The table lists mean nearest-neighbour distance and density for 12 crystals of space group Pmm2, calculated with PBEsol in VASP 6.6.1. The mean atomic mass is not calculated but follows from the formula.

\begin{tabular}{lrrr}
\hline
crystal & mean atomic mass (u) & mean nearest-neighbour distance (Å) & density (g/cm³) \\
\hline
MnCoNi6 & 58.3 & 2.4385 & 9.119 \\
Nb2O5 & 38.0 & 1.9166 & 5.125 \\
GaTlSeO & 92.3 & 2.2060 & 6.906 \\
HfTiWMoSi4 & 77.3 & 2.6054 & 8.528 \\
Zr2HfSiO8 & 43.1 & 1.9830 & 6.800 \\
Ba2HfTiO6 & 59.7 & 2.1370 & 7.270 \\
AlGa3In2Sb6 & 99.7 & 2.6860 & 5.396 \\
Zr2TiNbSi4 & 54.4 & 2.6133 & 5.493 \\
ZrTiSn2O6 & 47.3 & 1.9978 & 5.802 \\
Hf5W3Si6Ge2 & 109.9 & 2.6359 & 11.068 \\
AgAuPt2 & 173.8 & 2.7695 & 18.264 \\
NiPtMo2 & 111.4 & 2.6640 & 13.289 \\
\hline
\end{tabular}

Of all entries, AgAuPt2 has the largest mean nearest-neighbour distance and Nb2O5 the smallest mean nearest-neighbour distance, at 2.7695 Å and 1.9166 Å. Crystals with a larger mean nearest-neighbour distance mostly have a higher mean atomic mass.

Zr2TiNbSi4 is an exception: its mean nearest-neighbour distance is larger than that of GaTlSeO (2.6133 Å against 2.2060 Å), yet its mean atomic mass is lower (54.4 u against 92.3 u). Although Zr2TiNbSi4 and Hf5W3Si6Ge2 have almost equal mean nearest-neighbour distance (2.6133 Å, 2.6359 Å), the mean atomic mass is 54.4 u for Zr2TiNbSi4 and 109.9 u for Hf5W3Si6Ge2.